Calculations with PBE+D3(BJ) in SIESTA give the band gap and ionisation energy of the 9 films that contain cadmium collected in the table. The crystal structures had been relaxed beforehand with another method, PBE.

\begin{tabular}{lrrrr}
\hline
crystal & crystal structure & film & band gap (eV) & ionisation energy (eV) \\
\hline
Mg2ZnCdO4(11-20) & R3m & 4.7 Å & 1.1 & 5.024 \\
ZnCd2Te3(100) & I-4m2 & 6.8 Å & 1.7 & 5.213 \\
ZnCd2Se3(100) & I-4m2 & 6.4 Å & 1.7 & 5.647 \\
Cd5Se2S3(11-20) & R3m & 8.5 Å & 1.7 & 5.797 \\
ZnCdTe2(11-20) & P3m1 & 9.0 Å & 1.9 & 5.336 \\
BeCdTeSe(11-20) & P3m1 & 6.2 Å & 2.1 & 5.706 \\
Zn3CdS4(11-20) & P3m1 & 9.8 Å & 2.4 & 5.980 \\
CdSO4(100) & Pmn2\_1 & 6.6 Å & 2.9 & 7.365 \\
Zn4CdTeS4(11-20) & R3m & 4.0 Å & 2.9 & 5.993 \\
\hline
\end{tabular}

The ionisation energy ranges from 5.024 eV for Mg2ZnCdO4(11-20) to 7.365 eV for CdSO4(100). As a rule, though not always, the crystals whose ionisation energy is higher are also those whose band gap is larger. The tendency has exceptions. One is Cd5Se2S3(11-20), which has a higher ionisation energy than ZnCdTe2(11-20) (5.797 eV against 5.336 eV) but a band gap of 1.7 eV, smaller than the 1.9 eV of ZnCdTe2(11-20). The 4 crystals that contain sulfur have a mean ionisation energy of 6.284 eV, the others one of 5.385 eV.